The table lists the volume per atom, shear modulus, formation energy and effective electron mass of 8 crystals that contain antimony, calculated with PBEsol in VASP 6.6.1.

```json
[
  {"crystal": "TaSbO4 (Pc)", "volume per atom (Å³)": 13.130, "shear modulus (GPa)": 52, "formation energy (eV/atom)": -2.2550, "electron mass (mₑ)": 1.390},
  {"crystal": "B3SbAsP (Imm2)", "volume per atom (Å³)": 14.225, "shear modulus (GPa)": 116, "formation energy (eV/atom)": 0.0636, "electron mass (mₑ)": 0.334},
  {"crystal": "Al3GaSb3P (Pm)", "volume per atom (Å³)": 26.663, "shear modulus (GPa)": 31, "formation energy (eV/atom)": -0.1661, "electron mass (mₑ)": 0.222},
  {"crystal": "Na2Mg2SbP (P4mm)", "volume per atom (Å³)": 24.042, "shear modulus (GPa)": 20, "formation energy (eV/atom)": -0.5326, "electron mass (mₑ)": 0.204},
  {"crystal": "Al4SbAs3 (P-43m)", "volume per atom (Å³)": 24.438, "shear modulus (GPa)": 36, "formation energy (eV/atom)": -0.3272, "electron mass (mₑ)": 0.143},
  {"crystal": "Al4Sb3As (Amm2)", "volume per atom (Å³)": 27.665, "shear modulus (GPa)": 31, "formation energy (eV/atom)": -0.1642, "electron mass (mₑ)": 0.108},
  {"crystal": "Na9Sb2P (Immm)", "volume per atom (Å³)": 24.196, "shear modulus (GPa)": 13, "formation energy (eV/atom)": -0.3650, "electron mass (mₑ)": 0.060},
  {"crystal": "Al4Bi2SbAs (P-4m2)", "volume per atom (Å³)": 28.808, "shear modulus (GPa)": 27, "formation energy (eV/atom)": -0.0449, "electron mass (mₑ)": 0.032}
]
```

For the majority of entries, a larger effective electron mass is accompanied by a higher shear modulus. Na2Mg2SbP and Al4Sb3As run counter to this trend. The effective electron mass is 0.204 mₑ for Na2Mg2SbP and 0.108 mₑ for Al4Sb3As, whereas the shear modulus is 20 GPa and 31 GPa, so that the shear modulus of Na2Mg2SbP is lower despite its larger effective electron mass.